For 11 crystals that contain gallium, the band gaps were calculated with PBE+rVV10L using VASP 6.6.1, and the results are given below. All structures used here had first been relaxed with PBEsol. The mean atomic mass was not calculated with the method above. It follows from the chemical formula.

```
crystal            band gap (eV)  mean atomic mass (u)
Ga2InSb3 (C222)            0.000                103.26
GaIn3As4 (P3m1)            0.000                 89.23
ScTaGa2As2 (F222)          0.000                 85.87
AlGa2SbAs2 (Imm2)          0.420                 73.01
GaAl3As4 (P3m1)            1.108                 56.29
Zn2GaCuS4 (I-42m)          1.345                 49.03
Sr3NbGaO7 (I4mm)           0.468                 44.79
ScGa2InO6 (P-3m1)          2.166                 39.52
YAl6GaIn4N12 (P1)          1.600                 39.50
Al3GaIn2N6 (Cm)            1.591                 38.70
NbGaO4 (Cmmm)              1.616                 37.77
```

For the 4 crystals that contain arsenic, the mean band gap comes to 0.382 eV. The remaining crystals have a mean of 1.255 eV. As a tendency, the band gap decreases as the mean atomic mass increases, so crystals with a higher mean atomic mass mostly show a smaller band gap. An exception is ScGa2InO6, whose mean atomic mass of 39.52 u is higher than that of Al3GaIn2N6 (38.70 u), while its band gap, 2.166 eV, is larger than that of Al3GaIn2N6, 1.591 eV.